### Crystals that contain vanadium and their calculated net spin moments per atom

Calculations with the unnamed plane-wave code at the HSE06 level supply the net spin moments per atom of the 8 crystals that contain vanadium assembled in the table. Structural relaxation preceded the calculations and was performed with LDA. The column of mean atomic masses derives from the formulas and not from the calculations.

\begin{tabular}{lrrr}
\hline
crystal & structure & mean atomic mass (u) & net moment per atom (μB) \\
\hline
TiNbV2O8 & Imm2 & 31 & 0.25 \\
La2TiVO6 & Fm-3m & 47 & 0.30 \\
TiTaNbVO8 & Cm & 42 & 0.22 \\
TiVO4 & Cmmm & 27 & 0.17 \\
HfVO4 & P-4m2 & 49 & 0.17 \\
HfTiV2O8 & Imm2 & 38 & 0.17 \\
V2Mn2O7 & C2/m & 29 & 0.91 \\
ZrTiV2O8 & Imm2 & 31 & 0.17 \\
\hline
\end{tabular}

Within this table, the net spin moment per atom and the mean atomic mass show no clear relation to each other. Some of the crystals considered here exist only on paper, and calculations of this kind do not reveal whether all of them can be made.